The elastic constant C12 and density of crystals of space group R-3m that contain lead

Calculations with SevenNet-l3i5 in SevenNet 0.13.0 yield the elastic constant C12 and density of the 8 crystals of space group R-3m that contain lead in the table.

| crystal | C12 (GPa) | density (g/cm³) |
|---|---|---|
| CdPbSe2 | 45 | 7.44 |
| HgPbS2 | 73 | 8.06 |
| BePbS2 | 95 | 6.27 |
| Rb2Pb3Bi | 19 | 7.26 |
| BaPbF4 | 48 | 6.04 |
| SrPbF4 | 46 | 5.91 |
| Li4Zn2SnPb | 24 | 5.76 |
| CaPbF4 | 50 | 5.61 |

At the extremes of elastic constant C12 stand BePbS2 with 95 GPa and Rb2Pb3Bi with 19 GPa. In this table, the elastic constant C12 and the density show no clear connection. Along the series CaPbF4 50 GPa, SrPbF4 46 GPa, BaPbF4 48 GPa, in which one element moves down its group, the elastic constant C12 does not change in one direction.